# Ionisation energy, band gap and electron affinity of films with (11-20) faces

The table below lists the ionisation energy, band gap and electron affinity of 9 films with (11-20) faces, calculated with BLYP in SIESTA.

| crystal | crystal structure | film | ionisation energy (eV) | band gap (eV) | electron affinity (eV) |
|---|---|---|---|---|---|
| WO3(11-20) | P6/mmm | 8.6 Å | 6.615 | 0.58 | 6.03 |
| CdS(11-20) | – | 8 Å, S at the surface | 5.747 | 1.87 | 3.87 |
| Cd2SeS(11-20) | – | 8 Å, Se at the surface | 5.685 | 1.80 | 3.88 |
| Cd2TeS(11-20) | – | 8 Å, Te at the surface | 5.337 | 1.83 | 3.51 |
| CdHgTeS(11-20) | – | 9 Å, S at the surface | 5.099 | 0.69 | 4.41 |
| CdHgTeSe(11-20) | – | 9 Å, Se at the surface | 5.065 | 0.77 | 4.29 |
| HgCdTe2(11-20) | – | 9 Å, Te at the surface | 4.737 | 0.91 | 3.82 |
| Al2PN(11-20) | P3m1 | 8.7 Å | 4.736 | 1.11 | 3.62 |
| Li4CdP2(11-20) | R-3m | 4.4 Å | 3.301 | 1.36 | 1.94 |

In most cases a crystal with a larger electron affinity than another has a smaller band gap. An exception is CdS(11-20): its electron affinity is larger than that of Li4CdP2(11-20) (3.87 eV against 1.94 eV), yet its band gap is larger (1.87 eV against 1.36 eV). Compare CdS(11-20) and HgCdTe2(11-20): the electron affinity is almost equal (3.87 eV against 3.82 eV), while the band gap is 1.87 eV against 0.91 eV.